Point defects in crystals that contain tellurium: substitution energy, change in volume per atom and distance to the site's neighbours

CP2K 2026.2 calculations with optB88-vdW gave the substitution energy, change in volume per atom and distance to the site's neighbours of the 14 point defects in crystals that contain tellurium set out in the table.

```
crystal       crystal structure                      defect  substitution energy (eV)  change in volume (%)  mean distance to neighbours (Å)
HfWTe3S                    P3m1   V-doped, cell of 24 atoms                       1.8                  −2.3                             2.50
PdTeSe                     P3m1   S-doped, cell of 27 atoms                      −0.1                  −0.7                             2.51
WTe2                   P6_3/mmc  As-doped, cell of 24 atoms                       0.6                  −1.8                             2.56
W3MoTe4Se4                   Pm  Cl-doped, cell of 24 atoms                      −1.0                  −2.0                             2.68
HfTeS                      P3m1  Cl-doped, cell of 27 atoms                       0.4                   0.2                             2.74
W3MoTe2Se6                 Pmm2   I-doped, cell of 24 atoms                       0.8                  −0.3                             2.81
Bi2Te3                     R-3m   S-doped, cell of 35 atoms                      −0.2                  −1.1                             2.81
TaWTe2Se2                  P3m1  Bi-doped, cell of 24 atoms                       2.2                   2.0                             2.88
Cd3Hg2Te3Se2                R3m  Bi-doped, cell of 30 atoms                       1.9                   0.5                             2.88
Ge2SnTe2Se                 P3m1  Ga-doped, cell of 24 atoms                       0.0                  −0.5                             2.93
Hf2TeSe2S                  P3m1  Sb-doped, cell of 24 atoms                       1.3                  −0.5                             2.96
Cs2TeI6                   Fm-3m  Sb-doped, cell of 36 atoms                      −0.3                  −0.5                             3.00
As2Te3                      P-1  Bi-doped, cell of 50 atoms                      −0.5                   1.1                             3.06
SnSb2Te4                   R-3m   I-doped, cell of 28 atoms                      −0.2                   1.8                             3.30
```

Of the crystals listed, I-doped SnSb2Te4 has the largest distance to the site's neighbours, at 3.30 Å, whilst V-doped HfWTe3S has the smallest, at 2.50 Å. There is a general tendency in the table for a larger change in volume per atom to go with a larger distance to the site's neighbours, although it does not hold for every pair.

Bi-doped TaWTe2Se2 goes against this: its change in volume per atom is larger than that of Sb-doped Cs2TeI6 (2.0 % against −0.5 %), yet its distance to the site's neighbours is smaller (2.88 Å against 3.00 Å). Cl-doped HfTeS and Ga-doped Ge2SnTe2Se are a further exception: Cl-doped HfTeS has the larger change in volume per atom (0.2 % against −0.5 %), yet its distance to the site's neighbours is smaller, at 2.74 Å against 2.93 Å. For the defect energies, atoms are exchanged with the pure elements, and the defects carry no charge.